Maximum atomic spin moment and mean nearest-neighbour distance of crystals that contain nickel

The table lists the maximum atomic spin moment and mean nearest-neighbour distance of 15 crystals that contain nickel, calculated with PBEsol in the unnamed plane-wave code.

| crystal | max. spin moment of an atom (μB) | mean nearest-neighbour distance (Å) |
|---|---|---|
| NiAgRh2 (I4/mmm) | 0.540 | 2.65 |
| Na2AlNiF7 (Imma) | 1.649 | 1.94 |
| KNaNiF4 (I4mm) | 1.510 | 2.10 |
| AlIn3Co2Ni2 (I4mm) | 0.673 | 2.59 |
| MnCoNi2 (Pmmm) | 2.735 | 2.44 |
| FeNi (C2) | 2.572 | 2.45 |
| Fe2CoNi2 (I4/mmm) | 2.425 | 2.47 |
| FeNi3PtRu3 (P-4m2) | 2.218 | 2.53 |
| MnCo2Ni (P3m1) | 1.556 | 2.41 |
| NiWO4 (P2/c) | 1.499 | 1.88 |
| NiAuF6 (P-3) | 1.265 | 1.94 |
| Fe3CoNiPd (Cm) | 2.688 | 2.48 |
| ThNi5 (P6/mmm) | 0.258 | 2.48 |
| FeCo8Ni3 (P-31m) | 2.421 | 2.45 |
| GdCoNi4 (Cmmm) | 6.832 | 2.45 |

In this set of crystals, the mean nearest-neighbour distance does not follow the maximum atomic spin moment in any clear way. NiAgRh2 has the largest mean nearest-neighbour distance of all entries, 2.65 Å, while NiWO4 has the smallest mean nearest-neighbour distance, 1.88 Å.

These results do not show that every listed crystal can be prepared. Some of the structures are hypothetical.